The table below gives calculated effective hole mass and band gap for 12 crystals that contain indium, obtained with PBE as implemented in SIESTA 5.4.2. Structures were taken as relaxed with r2SCAN prior to the calculations reported here.

<table>
<tr><th>crystal</th><th>structure</th><th>hole mass (mₑ)</th><th>band gap (eV)</th></tr>
<tr><td>Sc2AlInSi4O14</td><td>C2</td><td>2.65</td><td>3.917</td></tr>
<tr><td>ScInSi2O7</td><td>C2</td><td>2.57</td><td>3.621</td></tr>
<tr><td>Sc3AlIn3N7</td><td>Cm</td><td>0.74</td><td>1.322</td></tr>
<tr><td>LuInO3</td><td>R-3c</td><td>0.72</td><td>1.501</td></tr>
<tr><td>Ba2TaInO6</td><td>P4/mmm</td><td>0.65</td><td>0.812</td></tr>
<tr><td>AlInB2N4</td><td>Pm</td><td>0.58</td><td>0.993</td></tr>
<tr><td>Sc4InN5</td><td>C2/m</td><td>0.50</td><td>0.709</td></tr>
<tr><td>InAlN2</td><td>P3m1</td><td>0.45</td><td>0.479</td></tr>
<tr><td>ScIn2BN4</td><td>P3m1</td><td>0.42</td><td>0.778</td></tr>
<tr><td>Sc6Al3InN10</td><td>Amm2</td><td>0.33</td><td>0.351</td></tr>
<tr><td>In2HgSe4</td><td>I-4</td><td>0.23</td><td>0.807</td></tr>
<tr><td>Al5InSb5As</td><td>Cm</td><td>0.15</td><td>0.685</td></tr>
</table>

There is a broad tendency for a larger band gap to go with a larger effective hole mass. One counter-example is In2HgSe4, whose band gap of 0.807 eV is larger than the 0.479 eV of InAlN2. Even so, its effective hole mass is smaller, at 0.23 mₑ compared with 0.45 mₑ.

Sc2AlInSi4O14 has the largest effective hole mass of all entries, at 2.65 mₑ. At the other end is Al5InSb5As, with 0.15 mₑ. The 4 crystals that contain oxygen have a mean effective hole mass of 1.65 mₑ. For the remaining entries the mean is 0.42 mₑ.